### The density, Poisson's ratio and Young's modulus of crystals of three elements

This table gives calculated density, Poisson's ratio and Young's modulus for 12 crystals of three elements. The method is PET-OMAD-S, and the program is UPET.

| crystal | structure | density (g/cm³) | Poisson's ratio | Young's modulus (GPa) |
|---|---|---|---|---|
| Mo6SiGe | Pm-3 | 9.649 | 0.27 | 328.1 |
| Tl2PdSi2 | P-3m1 | 8.884 | 0.41 | 29.9 |
| Hg4SeS3 | P-43m | 7.752 | 0.38 | 38.3 |
| Zr2TiN3 | P2/m | 6.840 | 0.27 | 343.7 |
| Ge4SnPb | P3m1 | 6.172 | 0.30 | 57.7 |
| B4Sb3P | P-43m | 5.702 | 0.24 | 179.4 |
| InAlN2 | Pmn2_1 | 5.530 | 0.28 | 211.7 |
| Cd2SeS | Pmn2_1 | 5.285 | 0.37 | 41.8 |
| Si3SnO8 | Immm | 5.128 | 0.25 | 372.6 |
| MgZrH6 | R-3m | 3.736 | 0.24 | 146.2 |
| Al5InP6 | P31m | 2.843 | 0.29 | 99.5 |
| Li2HF | C2/m | 1.755 | 0.12 | 116.5 |

Tl2PdSi2 has the highest Poisson's ratio in the table, 0.41, and Li2HF has the lowest, at 0.12. As a rule, though not without exceptions, a higher Young's modulus goes with a lower Poisson's ratio in this table. Zr2TiN3 and Li2HF go against the tendency. With 343.7 GPa against 116.5 GPa, the Young's modulus of Zr2TiN3 is higher, while its Poisson's ratio, 0.27, is higher than that of Li2HF, 0.12.